## Bismuth vacancies: defect formation energy, outward shift of the neighbours and maximum shift of a host atom

This table gives calculated values of the defect formation energy, outward shift of the neighbours and maximum shift of a host atom for 8 bismuth vacancies, with every calculation done in UPET at the PET-OMAD-S level.

| crystal | crystal structure | defect | defect formation energy (eV) | mean outward shift of neighbours (Å) | max. shift of a host atom (Å) |
|---|---|---|---|---|---|
| Bi2SeO2 | I4/mmm | Bi vacancy, cell of 24 atoms | 4.60 | 0.2 | 0.16 |
| Nb6BiSb | Pm-3 | Bi vacancy, cell of 31 atoms | 3.43 | −0.1 | 0.07 |
| Rb2Mg2BiSb | P4mm | Bi vacancy, cell of 23 atoms | 2.58 | −0.1 | 0.11 |
| AgBiSe2 | R-3m | Bi vacancy, cell of 27 atoms | 1.58 | 0.2 | 0.26 |
| ScBiTe2Se | – | Bi vacancy, sheet, cell of 19 atoms | 1.44 | 0.0 | 0.57 |
| Bi4P2Te5Se | P3m1 | Bi vacancy (site 2 of 4), cell of 35 atoms | 0.96 | 0.0 | 0.19 |
| GaInBiAs | Pmm2 | Bi vacancy, +2.4% biaxial strain in the (100) plane, cell of 31 atoms | 0.91 | 0.1 | 0.62 |
| In2Bi | P6_3/mmc | Bi vacancy, cell of 35 atoms | 0.71 | 0.0 | 0.27 |

Of all the crystals in the table, the Bi vacancy in Bi2SeO2 has the highest defect formation energy at 4.60 eV, while the Bi vacancy in In2Bi has the lowest defect formation energy at 0.71 eV. There is a tendency in the table for a higher defect formation energy to go together with a smaller maximum shift of a host atom, even if not every crystal fits it. The Bi vacancy in Bi2SeO2 does not follow this trend, however: its defect formation energy is higher than that of the Bi vacancy in Nb6BiSb (4.60 eV against 3.43 eV), yet its maximum shift of a host atom, 0.16 Å, is larger than the 0.07 Å of the Bi vacancy in Nb6BiSb. All defects considered here are neutral, and their energies refer to atoms exchanged with the pure elements.